Calculated mean nearest-neighbour distance, density and band gap for crystals of space group R-3

Here are 14 crystals of space group R-3 together with their mean nearest-neighbour distance, density and band gap. These values are calculated, not measured: the method is PBE, and the program is CP2K 2026.2. The mean atomic mass listed here follows from the formula and does not depend on the calculations.

| crystal | mean nearest-neighbour distance (Å) | density (g/cm³) | band gap (eV) | mean atomic mass (u) |
|---|---|---|---|---|
| Sb | 2.96 | 6.29 | 0.000 | 121.8 |
| Lu2O3 | 2.19 | 8.94 | 3.809 | 79.6 |
| Ge | 2.52 | 5.53 | 0.000 | 72.6 |
| Hf2ZnHgO6 | 2.06 | 9.54 | 1.843 | 71.9 |
| HfTa3O8 | 2.05 | 10.75 | 0.000 | 70.8 |
| In2O3 | 2.16 | 6.48 | 0.877 | 55.5 |
| Al10CoW | 2.68 | 4.69 | 0.000 | 42.7 |
| Ga2O3 | 1.95 | 5.83 | 2.233 | 37.5 |
| Al10CoMo | 2.68 | 3.88 | 0.000 | 35.4 |
| NbAl10Co | 2.69 | 3.76 | 0.000 | 35.1 |
| Ti3SnO8 | 2.00 | 5.26 | 1.478 | 32.5 |
| Ti3SiO8 | 1.87 | 4.49 | 1.260 | 25.0 |
| Al3GaO6 | 1.88 | 4.25 | 4.391 | 24.7 |
| Li8HfO6 | 1.94 | 4.06 | 5.563 | 22.0 |

In most rows, the band gap is smaller when the mean nearest-neighbour distance is larger. This is a tendency rather than a strict rule. An exception appears with Lu2O3 and Ti3SiO8. Although Lu2O3 has the larger mean nearest-neighbour distance (2.19 Å against 1.87 Å), its band gap of 3.809 eV is larger than the 1.260 eV of Ti3SiO8.

In2O3 and HfTa3O8 also go against the tendency. The mean nearest-neighbour distance of In2O3 is larger (2.16 Å versus 2.05 Å), and still the band gap of In2O3, at 0.877 eV, is larger than that of HfTa3O8, at 0.000 eV. If we sort by mean nearest-neighbour distance, Sb comes out on top with 2.96 Å and Ti3SiO8 ends up last with 1.87 Å. A useful pair to look at is Ga2O3 and Li8HfO6. With a mean nearest-neighbour distance of 1.95 Å and 1.94 Å they are close, yet the band gap is 2.233 eV for Ga2O3 and 5.563 eV for Li8HfO6.